Calculated maximum atomic spin moment and maximum gap near the Fermi level of point defects in crystals that contain boron

GPAW 26.7.0 calculations at the HSE06@PBE level were carried out for 15 point defects in crystals that contain boron, and the resulting maximum atomic spin moment and maximum gap near the Fermi level are tabulated below. Structural relaxation was carried out in advance with PBE.

| crystal | crystal structure | defect | max. spin moment of an atom (μB) | max. gap near the Fermi level (eV) |
|---|---|---|---|---|
| TaNbB2O8 | I-4m2 | W-doped, cell of 48 atoms | 0.6 | 2.950 |
| GaBO3 | R-3c | B vacancy, cell of 39 atoms | 0.5 | 2.825 |
| LiGeBO4 | I-4 | B vacancy, cell of 34 atoms | 0.4 | 3.510 |
| InBF4 | Pnma | O-doped, cell of 24 atoms | 0.3 | 2.698 |
| KBe2BO3F2 | R32 | Si-doped, cell of 36 atoms | 0.3 | 3.053 |
| Al2GaBN4 | Aem2 | N interstitial, cell of 33 atoms | 0.3 | 2.584 |
| CsBe2BO3F2 | R32 | Ge-doped, cell of 36 atoms | 0.2 | 3.332 |
| NaMgBO3 | C2/c | Ge-doped, cell of 36 atoms | 0.2 | 2.037 |
| BN | – | 11.1% C, sheet | 0.2 | 3.235 |
| AlGaB4N6 | P3m1 | Ge-doped, cell of 48 atoms | 0.2 | 2.134 |
| B4PN3 | Cm | O-doped, cell of 32 atoms | 0.1 | 1.146 |
| BaZnBO3F | P-6 | F vacancy, cell of 27 atoms | 0.1 | 2.729 |
| AlBN2 | Cm | B interstitial, cell of 33 atoms | 0.1 | 1.980 |
| Na3BN2 | P2_1/c | B interstitial, cell of 25 atoms | 0.1 | 1.415 |
| Al3GaB2N6 | Cm | Al interstitial, cell of 37 atoms | 0.1 | 1.422 |

The maximum atomic spin moment is mostly larger where the maximum gap near the Fermi level is larger. Against this trend, the maximum atomic spin moment of Ge-doped CsBe2BO3F2 (0.2 μB) is smaller than that of the B vacancy in GaBO3 (0.5 μB), even though the maximum gap near the Fermi level of Ge-doped CsBe2BO3F2 (3.332 eV) is larger than that of the B vacancy in GaBO3 (2.825 eV). The maximum gap near the Fermi level ranges from 1.146 eV for O-doped B4PN3 to 3.510 eV for the B vacancy in LiGeBO4.